This file holds lattice parameter a, density and lattice parameter b for 7 crystals of space group Pmmm that contain nitrogen. The values come from PET-MAD-S 1.6 calculations run in UPET. Note on mean atomic mass: it is derived from the formula alone.

```
crystal      a (Å)  density (g/cm³)  mean atomic mass (u)  b (Å)
YInB2N4     3.1304              5.4                 35.17   4.47
Sc2AlInN4   3.1126              5.5                 35.97   4.46
Y3ScAl2N6   3.2702              5.0                 37.47   4.64
Y3Sc4GaN8   3.2879              5.2                 39.27   6.54
Y3ScGa2N6   3.3145              5.8                 44.60   4.67
Y3ScIn2N6   3.3746              6.4                 52.11   4.76
Zr2Pb2N3F3  4.0869              7.7                 69.59   4.27
```

Zr2Pb2N3F3 has the largest lattice parameter a in the table, 4.0869 Å. Sc2AlInN4 has the smallest lattice parameter a, 3.1126 Å. In most cases, the mean atomic mass is higher where the lattice parameter a is larger. This is a tendency, not a rule. Compare YInB2N4 and Sc2AlInN4. YInB2N4 has the larger lattice parameter a, 3.1304 Å against 3.1126 Å. But its mean atomic mass is lower, 35.17 u against 35.97 u. Of the crystals listed, 3 contain indium. On average their lattice parameter a is 3.2059 Å. The other crystals average 3.4899 Å.

Whether a crystal can be made is not shown by these calculations. Some entries are known only in theory.